Table of maximum atomic spin moment, lattice parameter a and degree of spin polarisation near the Fermi level for crystals of space group Pmmm that contain platinum

What follows is a table of maximum atomic spin moment, lattice parameter a and degree of spin polarisation near the Fermi level for 14 crystals of space group Pmmm that contain platinum, computed with Quantum ESPRESSO at the PBE level.

```
crystal    max. spin moment of an atom (μB)   a (Å)  degree of spin polarisation (%)
FeNiPtRe                               2.21  3.4876                                8
FeNiPt2                                3.11  2.7193                               51
NiPdPt2                                0.87  2.7481                               41
Fe2NiPt                                2.82  2.6517                               51
CoNiPt2                                2.06  2.7029                               60
MnNi2Pt                                3.51  2.6966                               19
TiAlCoPt                               0.93  3.3802                               27
MnFePd5Pt                              3.90  3.9157                               13
TiFeNiPt                               2.21  3.7122                               84
MnCoNi5Pt                              3.36  3.6508                               49
Al2Ni3Pt3                              0.41  3.6393                               33
MnFeNi5Pt                              3.38  3.6101                               42
MnFeCo5Pt                              3.03  3.6179                               52
CoNiPtRu                               1.85  3.5894                                5
```

The lattice parameter a is largest for MnFePd5Pt, with 3.9157 Å, and smallest for Fe2NiPt, with 2.6517 Å. There is no evident connection between the lattice parameter a and the maximum atomic spin moment of the crystals listed here. Taken together, the 11 crystals in the table that contain nickel reach a mean lattice parameter a of 3.2007 Å, while the others average 3.6379 Å. The calculations say nothing about whether each of these crystals can be made, and a number of them exist only on paper.